**A table of computed band gaps for crystals of space group P6_3mc**

The table lists 8 crystals of space group P6_3mc with their band gaps. We calculated these values with LDA (VWN), using FLEUR. The geometries come from an earlier relaxation with r2SCAN. The mean atomic mass column requires no calculation. The formula alone determines it.

```
crystal  band gap (eV)  mean atomic mass (u)
HfSi2C3           0.88                    45
ScAuGe            0.00                   105
ZnHgS2            0.22                    83
HfSiC2            0.95                    58
TiSi2C3           1.04                    23
SiC               1.98                    20
ZrSiC2            0.79                    36
ZnHgSe2           0.00                   106
```

Averaged over the 5 crystals that contain carbon, the band gap is 1.13 eV. The other crystals give a mean of 0.07 eV. We observe an inverse trend between the mean atomic mass and the band gap. Exceptions may occur. HfSiC2 and ZrSiC2 run against this trend. HfSiC2 has the higher mean atomic mass (58 u against 36 u). Yet its band gap is larger (0.95 eV against 0.79 eV).